For 18 crystals of space group R3m that contain nitrogen, the table lists density of states near the Fermi level, lattice parameter a and formation energy as calculated at the LDA level in VASP. Note on the table: the mean atomic mass is taken from the formula and is not a calculated quantity.

```
crystal      DOS within 0.2 eV of the Fermi level (states/eV per atom)  mean atomic mass (u)  a (Å)  formation energy (eV/atom)
Ti3V2C2N3                                                         0.44                    31   2.94                      -1.470
Hf2NbCr2N5                                                        0.47                    62   3.07                      -1.396
HfTaCN                                                            0.29                    96   3.15                      -1.374
TiTaCN                                                            0.32                    64   3.05                      -1.341
TiNbCN                                                            0.33                    42   3.04                      -1.336
Hf2Ti2C3N                                                         0.19                    63   3.12                      -1.274
HfVCN                                                             0.43                    64   3.06                      -1.254
Hf2Nb2C3N                                                         0.33                    74   3.16                      -1.112
TiMoN                                                             0.56                    53   2.95                      -1.070
TaMoN                                                             0.58                    97   2.93                      -0.762
TaWCN                                                             0.32                    98   3.11                      -0.538
Al2Ga3As2N3                                                       0.19                    45   3.40                      -0.450
Al4Sb2AsN                                                         0.20                    55   3.92                      -0.165
Ga4Sb2AsN                                                         0.20                    76   3.94                       0.015
Al2In2Sb3N                                                        0.22                    83   4.15                       0.050
In4Sb2AsN                                                         0.22                    99   4.19                       0.109
CdSnN2                                                            0.16                    65   3.49                       0.134
B4Sb2AsN                                                          0.10                    47   3.40                       0.492
```

Where the lattice parameter a is larger, the density of states near the Fermi level tends to be lower. The tendency does not hold for In4Sb2AsN and B4Sb2AsN. Although In4Sb2AsN has the larger lattice parameter a, 4.19 Å compared with 3.40 Å, its density of states near the Fermi level of 0.22 states/eV per atom is higher than the 0.10 states/eV per atom of B4Sb2AsN.